**Bulk modulus and minimum optical phonon frequency of crystals of space group C2/m**

The bulk modulus and minimum optical phonon frequency of 9 crystals of space group C2/m are shown below. They were computed with MACE at the MACE-MPA-0 level.

```
crystal    bulk modulus (GPa)  min. optical phonon at Γ (cm⁻¹)
Ba4NbInO8               96.19                             −153
CuAu7                  133.85                               43
FeAu3                  130.88                               55
Zn4Cu                   80.26                               66
Ta6MnCoC8              344.09                               79
Nb2V4N3                263.61                              115
Fe3Ni8Rh               209.41                              115
Co3Pt2                 234.15                              119
ReTcB4                 296.63                              122
```

The minimum optical phonon frequency and the bulk modulus tend to rise together. A higher minimum optical phonon frequency usually goes with a higher bulk modulus. Co3Pt2 goes against this tendency when set beside Ta6MnCoC8. Its minimum optical phonon frequency is higher (119 cm⁻¹ against 79 cm⁻¹). Its bulk modulus is lower (234.15 GPa against 344.09 GPa). Of the crystals in the table, Ta6MnCoC8 has the highest bulk modulus, at 344.09 GPa. Zn4Cu has the lowest, at 80.26 GPa. In the table, a negative phonon frequency stands for an imaginary frequency. An imaginary frequency means that the structure is not stable in this form.